## Computed volume per atom, maximum zone-centre phonon frequency without LO shift and minimum optical phonon frequency of crystals with the Heusler structure

Calculations with PET-OMAD-S in UPET 0.3.1 supply the volume per atom, maximum zone-centre phonon frequency without LO shift and minimum optical phonon frequency of 10 crystals with the Heusler structure, and the table collects the results.

```
crystal  volume per atom (Å³)  max. phonon at Γ, no LO shift (cm⁻¹)  min. optical phonon at Γ (cm⁻¹)
LiSc2Pt                17.268                                 392.1                           150.46
LuInAu2                19.818                                 112.5                            70.03
TiAgPd2                15.300                                 195.9                           131.92
AlRu2W                 13.959                                 306.0                           157.52
LiAl2Cu                13.363                                 417.9                           180.50
ZrAlCu2                14.678                                 255.0                           128.54
Al2CdPd                16.127                                 214.5                            42.38
TiPd2Ir                14.721                                 146.1                           106.87
HfGaAu2                17.514                                 119.9                            85.99
ScAlPd2                15.661                                 267.8                            95.68
```

As a tendency, the crystals whose volume per atom is larger show a lower minimum optical phonon frequency, even if a few do not fit. Compare LiSc2Pt with TiPd2Ir: LiSc2Pt has the larger volume per atom, 17.268 Å³ against 14.721 Å³, while its minimum optical phonon frequency of 150.46 cm⁻¹ is higher than the 106.87 cm⁻¹ of TiPd2Ir. A close similarity in volume per atom does not guarantee one in minimum optical phonon frequency. LiSc2Pt (17.268 Å³) and HfGaAu2 (17.514 Å³) are a case in point, with a minimum optical phonon frequency of 150.46 cm⁻¹ and 85.99 cm⁻¹.